# Computed density of states near the Fermi level and degree of spin polarisation near the Fermi level across crystals that contain nitrogen

For each of 8 crystals that contain nitrogen, the table gives the density of states near the Fermi level and degree of spin polarisation near the Fermi level as calculated with LAK in VASP. All structures were relaxed with r2SCAN before these calculations.

```
crystal             DOS within 0.2 eV of the Fermi level (states/eV per atom)  degree of spin polarisation (%)
Ti4CrN5 (I4/m)                                                           0.42                             6.46
Zr4CrN5 (I4/m)                                                           0.31                            14.37
Hf4CrN5 (I4/m)                                                           0.30                            17.19
V4CrN5 (I4/m)                                                            0.59                            18.04
Ta2Nb2CrN5 (P-6m2)                                                       0.22                            32.13
ZrVN2 (P4/mmm)                                                           0.34                            43.98
Hf3V2N5 (Immm)                                                           0.33                            45.04
Zr3V2N5 (Immm)                                                           0.37                            45.28
```

Zr3V2N5 has the highest degree of spin polarisation near the Fermi level (45.28 %), while Ti4CrN5 has the lowest degree of spin polarisation near the Fermi level (6.46 %). The density of states near the Fermi level does not follow the degree of spin polarisation near the Fermi level in any clear way here. Splitting the table, the 5 crystals that contain chromium give a mean degree of spin polarisation near the Fermi level of 17.64 %, and the rest give 44.77 %.